# Calculated electron affinity and ionisation energy of sheets that contain gallium

The calculations covered 10 sheets that contain gallium. They were done in VASP with r2SCAN+rVV10. The table records the electron affinity and ionisation energy for each. A prior relaxation with PBE+D3(BJ) supplied the crystal structures.

```json
[
  {"crystal": "GaSe", "form": "single layer", "electron affinity (eV)": 3.647, "ionisation energy (eV)": 6.153},
  {"crystal": "Ga2SeS", "form": "4 layers", "electron affinity (eV)": 3.781, "ionisation energy (eV)": 5.626},
  {"crystal": "Ga2InSe2S", "form": "single layer", "electron affinity (eV)": 3.863, "ionisation energy (eV)": 6.189},
  {"crystal": "GaInTe2", "form": "single layer", "electron affinity (eV)": 3.870, "ionisation energy (eV)": 5.654},
  {"crystal": "GaS", "form": "4 layers", "electron affinity (eV)": 3.908, "ionisation energy (eV)": 5.915},
  {"crystal": "GaTe", "form": "turned 180°, Te over a hollow", "electron affinity (eV)": 3.913, "ionisation energy (eV)": 5.030},
  {"crystal": "GaInSe2", "form": "2 layers", "electron affinity (eV)": 4.263, "ionisation energy (eV)": 5.841},
  {"crystal": "LiGaCl4", "form": "2 layers", "electron affinity (eV)": 4.412, "ionisation energy (eV)": 8.118},
  {"crystal": "GaInSeS", "form": "2 layers", "electron affinity (eV)": 4.519, "ionisation energy (eV)": 6.163},
  {"crystal": "GaSbTeSe2", "form": "2 layers", "electron affinity (eV)": 4.760, "ionisation energy (eV)": 5.208}
]
```

In these crystals, the electron affinity did not follow the ionisation energy in any clear way. The ionisation energy was almost equal for GaSe (6.153 eV) and GaInSeS (6.163 eV). The electron affinity was not: 3.647 eV and 4.519 eV. Among the crystals that contain tellurium, 3 in all, the ionisation energy averaged 5.297 eV. The remaining crystals averaged 6.286 eV.